I ran PBEsol+D3(BJ) calculations in GPAW 26.7.0 for 6 crystals that contain aluminium, and the table gives their transverse speed of sound and Poisson's ratio. I did not calculate the mean atomic mass. It comes directly from the chemical formula.

| crystal | structure | transverse speed of sound (km/s) | mean atomic mass (u) | Poisson's ratio |
|---|---|---|---|---|
| CsKNaAlH6 | F-43m | 2.9 | 22.8 | 0.1911 |
| GaAl3N4 | P-43m | 5.3 | 25.8 | 0.2718 |
| Al2AsP | Pmn2_1 | 3.7 | 40.0 | 0.2834 |
| Al3AsP2 | P3m1 | 3.9 | 36.3 | 0.2843 |
| AlAs | wurtzite | 3.2 | 51.0 | 0.2893 |
| Al2Au | antifluorite | 2.3 | 83.6 | 0.3461 |

At the top of the Poisson's ratio range is Al2Au with 0.3461, and at the bottom is CsKNaAlH6 with 0.1911. Where the Poisson's ratio is higher, the mean atomic mass is mostly higher too. Al3AsP2 does not follow this: its Poisson's ratio is higher than that of Al2AsP (0.2843 against 0.2834), yet its mean atomic mass is lower (36.3 u against 40.0 u).